### Minimum optical phonon frequency, Fermi velocity and density of states near the Fermi level of crystals that contain aluminium

For 11 crystals that contain aluminium, the minimum optical phonon frequency, Fermi velocity and density of states near the Fermi level were calculated with LDA using CP2K, and the results are given below.

| crystal | min. optical phonon at Γ (cm⁻¹) | mean Fermi velocity (×10⁵ m/s) | DOS within 0.2 eV of the Fermi level (states/eV per atom) |
|---|---|---|---|
| TiAlCo2 (P4/mmm) | 199 | 2.9 | 0.65 |
| Ca3Al (Fm-3m) | 125 | 3.8 | 0.74 |
| Al2CoNi (P4/mmm) | 193 | 3.9 | 0.54 |
| LaAlGa (P-6m2) | 79 | 4.3 | 0.61 |
| TiAl3 (I4/mmm) | 203 | 4.8 | 0.41 |
| AlBSbAs (P3m1) | 59 | 5.1 | 0.22 |
| AlSbAs2 (P-4m2) | 39 | 5.6 | 0.37 |
| Al2Ni (CdI2 type) | 178 | 6.5 | 0.37 |
| Al2TeS (P4/mmm) | −186 | 8.4 | 0.34 |
| AlBBiAs (P3m1) | 52 | 8.8 | 0.37 |
| AlGaCu (Pmmm) | 59 | 10.6 | 0.31 |

Across the table, the minimum optical phonon frequency tends to be lower in crystals whose Fermi velocity is higher. TiAl3 and Ca3Al go against this tendency. The Fermi velocity of TiAl3 is higher (4.8 ×10⁵ m/s against 3.8 ×10⁵ m/s), yet its minimum optical phonon frequency is higher: 203 cm⁻¹ against 125 cm⁻¹. The minimum optical phonon frequency is highest for TiAl3 (203 cm⁻¹) and lowest for Al2TeS (−186 cm⁻¹). Negative entries in the phonon table denote imaginary frequencies, which show that the structure is not stable in this form.